## Calculated substitution energy and distance to the site's neighbours for titanium-doped crystals

This page collects calculated values of substitution energy and distance to the site's neighbours for 11 titanium-doped crystals. All calculations were carried out in GPAW 26.7.0 with PBEsol.

| crystal | crystal structure | defect | substitution energy (eV) | mean distance to neighbours (Å) |
|---|---|---|---|---|
| Bi3SbTe3Se3 | – | Ti-doped, sheet, cell of 20 atoms | -1.13 | 2.73 |
| BiSbSe3 | – | Ti-doped, sheet, cell of 20 atoms | -1.45 | 2.62 |
| BiSb3Se6 | – | Ti-doped, sheet, cell of 20 atoms | -1.80 | 2.62 |
| GaAlAs2 | P3m1 | Ti-doped, cell of 36 atoms | 0.63 | 2.48 |
| TaB2 | P6/mmm | Ti-doped, cell of 24 atoms | -1.50 | 2.40 |
| VCu3S4 | I-42m | Ti-doped, cell of 32 atoms | -0.94 | 2.28 |
| ZrC | rock salt | Ti-doped, cell of 32 atoms | 0.59 | 2.27 |
| MoC | P6_3/mmc | Ti-doped, cell of 32 atoms | 0.41 | 2.20 |
| ScAlIn2O6 | R3 | Ti-doped, cell of 40 atoms | 2.00 | 2.02 |
| InCuF4 | C2/m | Ti-doped, cell of 30 atoms | -3.16 | 1.94 |
| Al3InN4 | P3m1 | Ti-doped, cell of 32 atoms | -2.70 | 1.94 |

No clear relation between the substitution energy and the distance to the site's neighbours is apparent in this table. Of all entries, Ti-doped ScAlIn2O6 shows the highest substitution energy (2.00 eV). At the other end stands Ti-doped InCuF4, with -3.16 eV. The defects are neutral, and their energies refer to atoms exchanged with the pure elements.